Maximum atomic spin moment and gap between filled and empty levels for a set of iron-doped crystals

Below, 17 iron-doped crystals are listed together with their maximum atomic spin moment and gap between filled and empty levels. All values were obtained from calculations with r2SCAN+rVV10 in the unnamed plane-wave code.

\begin{tabular}{lrrrr}
\hline
crystal & crystal structure & defect & max. spin moment of an atom (μB) & gap between filled and empty levels (eV) \\
\hline
NiMoO4 & P2/c & Fe-doped, cell of 24 atoms & 3.716 & 0.000 \\
GaSe & P6\_3/mmc & Fe-doped, cell of 32 atoms & 3.651 & 0.067 \\
GaCuSe2 & I-42d & Fe-doped, cell of 32 atoms & 3.606 & 0.210 \\
InP & zinc blende & Fe-doped, cell of 32 atoms & 3.587 & 0.560 \\
GaTlSeS & P-6m2 & Fe-doped, cell of 32 atoms & 3.541 & 0.164 \\
GaAs & zinc blende & Fe-doped, cell of 32 atoms & 3.495 & 0.391 \\
ZnAg2I4 & Pmn2\_1 & Fe-doped, cell of 28 atoms & 3.492 & 0.904 \\
ZnSnO3 & R-3 & Fe-doped, cell of 40 atoms & 3.408 & 0.000 \\
ZrPtTeS3 & P3m1 & Fe-doped, cell of 24 atoms & 3.364 & 0.000 \\
CdSiP2 & I-42d & Fe-doped, cell of 40 atoms & 3.270 & 0.753 \\
SiS2 & Ibam & Fe-doped, cell of 48 atoms & 3.164 & 0.502 \\
GeO2 & P4\_12\_12 & Fe-doped, cell of 24 atoms & 3.073 & 1.186 \\
YScSi2O7 & C2 & Fe-doped, cell of 33 atoms & 2.864 & 1.056 \\
W4Te3Se5 & Pm & Fe-doped, cell of 24 atoms & 2.670 & 0.060 \\
Mo4Te4Se3S & P3m1 & Fe-doped, cell of 48 atoms & 2.602 & 0.000 \\
WMoSe4 & P-6m2 & Fe-doped, cell of 24 atoms & 2.552 & 0.000 \\
WMoSeS3 & P3m1 & Fe-doped, cell of 24 atoms & 2.455 & 0.000 \\
\hline
\end{tabular}

Fe-doped GaTlSeS and Fe-doped ZnAg2I4 are nearly alike in maximum atomic spin moment (3.541 μB and 3.492 μB) yet differ clearly in gap between filled and empty levels (0.164 eV and 0.904 eV). In the present data, the maximum atomic spin moment and the gap between filled and empty levels are not related in any evident way. The 3 crystals that contain silicon have a mean gap between filled and empty levels of 0.770 eV, against 0.253 eV for the remaining ones.